**Table of change in volume per atom and distance to the site's neighbours for point defects in crystals that contain arsenic**

This table gives calculated values of the change in volume per atom and distance to the site's neighbours for 17 point defects in crystals that contain arsenic, obtained with GFN1-xTB in tblite.

| crystal | crystal structure | defect | change in volume (%) | mean distance to neighbours (Å) |
|---|---|---|---|---|
| Al4GaAs5 | Cm | 8.33% Cd | 2.001 | 2.6878 |
| InAs | zinc blende | Mg-doped, cell of 32 atoms | -1.466 | 2.4870 |
| BAs | zinc blende | Se-doped, cell of 32 atoms | 0.116 | 2.0838 |
| Al3As2P | Imm2 | Cd-doped, cell of 30 atoms | 2.215 | 2.6863 |
| Ga6SbAs5 | P3m1 | In-doped, cell of 36 atoms | 0.032 | 2.6750 |
| AlInAsP | R3m | Ge-doped, cell of 28 atoms | -0.132 | 2.5248 |
| Al8BiAs7 | Pmm2 | Si-doped, cell of 32 atoms | 0.025 | 2.3831 |
| Al3AsP2 | Imm2 | Cd-doped, cell of 30 atoms | 2.109 | 2.6946 |
| GaAl3As4 | R3m | Pb-doped, cell of 32 atoms | 2.932 | 2.7745 |
| Ga5InAs3P3 | Cm | 11.1% S | 0.397 | 2.5303 |
| Al2GaAs3 | I-4m2 | 6.67% S | 1.427 | 2.4594 |
| AlAs | zinc blende | 3.7% Bi | 2.342 | 2.5694 |
| AlGaInAs3 | P3m1 | 12.5% Zn | 0.479 | 2.5650 |
| Al5GaAs6 | Cm | 20% Pb | 6.466 | 2.7981 |
| AlGa2As3 | P3m1 | Pb-doped, cell of 24 atoms | 3.466 | 2.7901 |
| Al2AsP | P3m1 | Be-doped, cell of 48 atoms | -1.275 | 2.3075 |
| Al4As3P | Amm2 | 8.33% C | -3.140 | 2.0541 |

In most of the table, where the change in volume per atom is larger, the distance to the site's neighbours is larger as well. Compare Se-doped BAs (change in volume per atom 0.116 %, distance to the site's neighbours 2.0838 Å) with Mg-doped InAs (change in volume per atom -1.466 %, distance to the site's neighbours 2.4870 Å). The change in volume per atom is larger for Se-doped BAs, but the distance to the site's neighbours is smaller, contrary to the tendency. Al5GaAs6 with 20% Pb has the largest distance to the site's neighbours in the table (2.7981 Å). The smallest distance to the site's neighbours is found for Al4As3P with 8.33% C (2.0541 Å).